### Surface energy and mean nearest-neighbour distance for a set of films with (110) faces

The table below lists the surface energy and mean nearest-neighbour distance of 13 films with (110) faces. I calculated all values with PET-MAD-S 1.6 in UPET.

| crystal | crystal structure | film | surface energy (J/m²) | mean nearest-neighbour distance (Å) |
|---|---|---|---|---|
| TlI(110) | rock salt | 7.6 Å | 0.202 | 3.4601 |
| InAuSn(110) | I4mm | 4.7 Å | 0.454 | 2.9164 |
| BaHfZn2(110) | P4/mmm | 9.9 Å | 0.714 | 2.8695 |
| PtSnTe4(110) | Imma | 5.7 Å | 0.277 | 2.6543 |
| Nb3Mo4(110) | C2/m | 13.1 Å | 2.739 | 2.6503 |
| HgSe(110) | zinc blende | 6.6 Å | 0.245 | 2.6277 |
| Zn2PdPt(110) | Pmmm | 4.4 Å | 1.374 | 2.6063 |
| CuPd(110) | CsCl type | 18.8 Å | 1.652 | 2.5705 |
| W2MoSi6(110) | Fmmm | 7.8 Å | 2.525 | 2.4530 |
| CaO(110) | rock salt | 6.8 Å | 1.633 | 2.2384 |
| CuBS2(110) | I-42d | 7.0 Å | 0.372 | 1.9667 |
| V2N(110) | I4_1/amd | 7.0 Å | 3.191 | 1.9008 |
| SrB6(110) | Pm-3m | 14.8 Å | 3.252 | 1.8740 |

- Of all entries, SrB6(110) has the highest surface energy, at 3.252 J/m², and TlI(110) the lowest, at 0.202 J/m².
- In most cases, the crystals whose surface energy is higher are those whose mean nearest-neighbour distance is smaller.
- There are exceptions, such as Nb3Mo4(110) and CuBS2(110): Nb3Mo4(110) has the higher surface energy (2.739 J/m² against 0.372 J/m²), yet its mean nearest-neighbour distance is larger (2.6503 Å against 1.9667 Å).
- InAuSn(110) and HgSe(110) do not follow the tendency either: InAuSn(110) has the higher surface energy (0.454 J/m² against 0.245 J/m²), yet its mean nearest-neighbour distance is larger (2.9164 Å against 2.6277 Å).